### Films with (110) faces that contain germanium, with calculated ionisation energy, electron affinity and band gap

Listed below are 8 films with (110) faces that contain germanium with their ionisation energy, electron affinity and band gap, as calculated with PBE in SIESTA. Before these calculations, all structures had been relaxed using PBEsol.

| crystal | crystal structure | film | ionisation energy (eV) | electron affinity (eV) | band gap (eV) |
|---|---|---|---|---|---|
| Si3Ge2(110) | C2/m | 7.7 Å, H-capped | 4.8 | 3.3 | 1.5 |
| Ge(110) | Ia-3 | 7.4 Å, H-capped | 4.4 | 3.8 | 0.6 |
| GeSn(110) | zinc blende | 10.8 Å, H-capped | 4.3 | 3.7 | 0.6 |
| SiGe(110) | zinc blende | 9.8 Å, H-capped | 4.5 | 3.3 | 1.2 |
| GeO2(110) | C222_1 | 4.4 Å | 8.1 | 4.6 | 3.5 |
| SiGeO4(110) | I4_1md | 6.5 Å | 8.4 | 5.5 | 2.9 |
| CdGeAs2(110) | I-42d | 8.4 Å | 4.9 | 4.3 | 0.6 |
| HfGeTe4(110) | Cmc2_1 | 3.8 Å | 4.9 | 3.7 | 1.2 |

A higher ionisation energy mostly went together with a larger band gap. Compared with SiGe(110), CdGeAs2(110) had a higher ionisation energy, 4.9 eV against 4.5 eV, but a smaller band gap, 0.6 eV against 1.2 eV, contrary to the tendency.